Computed maximum atomic spin moment and bulk modulus for a set of crystals of three elements

For 9 crystals of three elements, the maximum atomic spin moment and bulk modulus were calculated with r2SCAN+rVV10, using the unnamed code. The results are gathered in the table below. The mean atomic mass follows from the formula alone, so it is not among the calculated results.

\begin{tabular}{lrrrr}
\hline
crystal & structure & mean atomic mass (u) & max. spin moment of an atom (μB) & bulk modulus (GPa) \\
\hline
MgCoO3 & R-3 & 26.2 & 0.7 & 194.92 \\
Ga2CoS4 & P-3m1 & 46.7 & 1.1 & 46.53 \\
NiH2O2 & P-3m1 & 18.5 & 1.7 & 74.38 \\
ZnCoTe2 & P-4m2 & 94.9 & 2.2 & 21.84 \\
ZnCoS2 & P-4m2 & 47.1 & 2.3 & 31.81 \\
Be3CoO4 & I-42m & 18.7 & 2.3 & 204.49 \\
MnNiO3 & R-3 & 32.3 & 2.4 & 221.04 \\
MnSnSe4 & C2/m & 81.6 & 3.4 & 34.09 \\
MnGa2S4 & P-3m1 & 46.1 & 4.4 & 43.19 \\
\hline
\end{tabular}

The bulk modulus ranges from 21.84 GPa for ZnCoTe2 to 221.04 GPa for MnNiO3. If we compare the mean atomic mass with the bulk modulus, we see a general tendency for a higher mean atomic mass to come with a lower bulk modulus. The tendency is not without exceptions. Compare MnNiO3 with NiH2O2: the mean atomic mass of MnNiO3, 32.3 u, is higher than the 18.5 u of NiH2O2, and yet the bulk modulus of MnNiO3, 221.04 GPa, is higher than that of NiH2O2, 74.38 GPa. The mean bulk modulus is 173.71 GPa for the 4 crystals that contain oxygen, and 35.49 GPa for those that do not.